### Calculated effective electron mass, band gap and effective hole mass of crystals that contain selenium

Calculations with PBE+D3, carried out in SIESTA 5.4.2, give the effective electron mass, band gap and effective hole mass of the 12 crystals that contain selenium listed below. The crystal structures had been relaxed beforehand with PBE+D3(BJ). Derived from the formula alone, the mean atomic mass is not a calculated result. It is common for PBE+D3 to give band gaps smaller than those measured.

| crystal | mean atomic mass (u) | electron mass (mₑ) | band gap (eV) | hole mass (mₑ) |
|---|---|---|---|---|
| BiSbSe2I2 (Pmn2_1) | 123.75 | 0.3 | 1.345 | 0.682 |
| SnSeS (P3m1) | 76.58 | 0.3 | 0.738 | 0.642 |
| Ga4TeSe2S (R3m) | 74.56 | 0.1 | 0.620 | 0.292 |
| Ga5InSe4S2 (Cm) | 70.29 | 0.1 | 0.911 | 0.253 |
| Ga8Te3Se3S2 (Pm) | 77.60 | 0.1 | 0.590 | 0.224 |
| Ga3In9TeSe6S5 (P31m) | 83.51 | 0.1 | 0.634 | 0.213 |
| Ga3InSe4 (Cm) | 79.98 | 0.1 | 0.628 | 0.180 |
| Ga3InSe4 (P3m1) | 79.98 | 0.1 | 0.590 | 0.178 |
| GaIn3TeSe2S (P31m) | 91.47 | 0.1 | 0.433 | 0.170 |
| Bi2Sb2TeSe4S (Pm) | 113.70 | 0.3 | 0.309 | 0.158 |
| GaIn3Se4 (Cm) | 91.26 | 0.1 | 0.358 | 0.121 |
| GaIn5Se6 (Cm) | 93.14 | 0.1 | 0.354 | 0.114 |

On the whole, a larger band gap goes with a larger effective hole mass in this table. Against this trend, Ga3In9TeSe6S5 has a larger band gap than Ga4TeSe2S (0.634 eV and 0.620 eV), but an effective hole mass that is smaller, 0.213 mₑ as opposed to 0.292 mₑ. Taken on their own, the 9 crystals that contain gallium give a mean effective hole mass of 0.194 mₑ, against 0.494 mₑ for the rest. At one end of the range lies BiSbSe2I2, with an effective hole mass of 0.682 mₑ. At the other lies GaIn5Se6, with 0.114 mₑ.